### Table: density of states near the Fermi level and Drude plasma energy for crystals of space group I4mm

The table lists density of states near the Fermi level and Drude plasma energy for 10 crystals of space group I4mm, calculated with PBE in VASP 6.6.1.

```
crystal   DOS within 0.2 eV of the Fermi level (states/eV per atom)  Drude plasma energy (eV)
NiCu3Ru                                                       1.017                     5.036
TaNbMo                                                        0.938                     6.882
LaIrPb3                                                       0.397                     2.630
TaNbWC3                                                       0.396                     7.019
HfNbCrN3                                                      0.393                     6.162
TaWMo                                                         0.384                     6.725
Al3NiRu                                                       0.318                     4.039
HfNb2CN2                                                      0.304                     7.130
LaAl3Cu                                                       0.282                     4.159
Hf2TiC2N                                                      0.233                     5.205
```

The density of states near the Fermi level and the Drude plasma energy show no clear relation here. The crystals LaIrPb3 and TaNbWC3 have nearly the same density of states near the Fermi level, 0.397 states/eV per atom and 0.396 states/eV per atom, but clearly different Drude plasma energies, 2.630 eV and 7.019 eV. Of all entries, NiCu3Ru has the highest density of states near the Fermi level, 1.017 states/eV per atom, and Hf2TiC2N the lowest, 0.233 states/eV per atom.